**Lattice parameter a and bulk modulus for crystals of space group P3m1 that contain oxygen**

The table lists 9 crystals of space group P3m1 that contain oxygen. For each, it gives the lattice parameter a and bulk modulus. The values were calculated with PBEsol in Quantum ESPRESSO.

\begin{tabular}{lrr}
\hline
crystal & a (Å) & bulk modulus (GPa) \\
\hline
MgZnO2 & 3.2623 & 132 \\
MgHgO2 & 3.3709 & 100 \\
MgZn2CdO4 & 3.3108 & 127 \\
MgZnCd2O4 & 3.3920 & 108 \\
MgBeO2 & 2.9993 & 150 \\
ScGa2InO6 & 3.3087 & 179 \\
YAlO3 & 3.3165 & 100 \\
MgZn2O3 & 3.2266 & 137 \\
ZnCdO2 & 3.3778 & 117 \\
\hline
\end{tabular}

A higher bulk modulus generally went with a smaller lattice parameter a. This was a tendency, not a strict rule. ScGa2InO6 went against this. Its bulk modulus was higher than that of MgZn2O3 (179 GPa against 137 GPa). Yet its lattice parameter a was larger: 3.3087 Å against 3.2266 Å.